**Point defects in crystals that contain thorium: substitution energy, distance to the site's neighbours and change in volume per atom**

Here is what I got for 10 point defects in crystals that contain thorium. The table lists their substitution energy, distance to the site's neighbours and change in volume per atom, all calculated with r2SCAN in the unnamed plane-wave code.

```
crystal    crystal structure                                                                 defect  substitution energy (eV)  mean distance to neighbours (Å)  change in volume (%)
Th2GaH4               I4/mcm                                             Sn-doped, cell of 42 atoms                      -0.2                           3.2106                 1.064
ThCu2Si2              I4/mmm                                             Sr-doped, cell of 25 atoms                       0.8                           3.1830                 0.648
Th2Sn3Bi3               R-3m                                             Pb-doped, cell of 32 atoms                       0.0                           3.4612                 0.426
Th3In5                  Cmcm                                             Pb-doped, cell of 32 atoms                       0.2                           3.3011                 0.276
Th5Bi3              P6_3/mcm                                             Sr-doped, cell of 32 atoms                       0.2                           3.3516                 0.014
ThNi2B2C              I4/mmm                                             Fe-doped, cell of 30 atoms                       0.8                           2.0504                -0.080
ThGa2                 P6/mmm  Si-doped, −0.75% biaxial strain in the (0001) plane, cell of 24 atoms                       0.3                           2.4105                -0.302
ThGeTe                I4/mmm                                             Cl-doped, cell of 30 atoms                      -0.9                           3.5103                -0.798
ThPt2            cubic Laves                                             Lu-doped, cell of 24 atoms                      -0.6                           3.2374                -1.055
ThTiB4                  Cmmm                                             Hf-doped, cell of 24 atoms                       0.3                           2.8437                -3.904
```

The distance to the site's neighbours of Sn-doped Th2GaH4 (3.2106 Å) is very close to that of Sr-doped ThCu2Si2 (3.1830 Å). Their substitution energy is not: I get -0.2 eV and 0.8 eV. The distance to the site's neighbours and the substitution energy run against each other fairly well: a larger distance to the site's neighbours mostly means a lower substitution energy, with some exceptions. It doesn't hold for every pair. For Sr-doped Th5Bi3 I get a distance to the site's neighbours of 3.3516 Å and a substitution energy of 0.2 eV, for Sn-doped Th2GaH4 a distance to the site's neighbours of 3.2106 Å and a substitution energy of -0.2 eV, so Sr-doped Th5Bi3 has the larger distance to the site's neighbours but its substitution energy is higher. The defects are neutral, and their energies refer to atoms exchanged with the pure elements.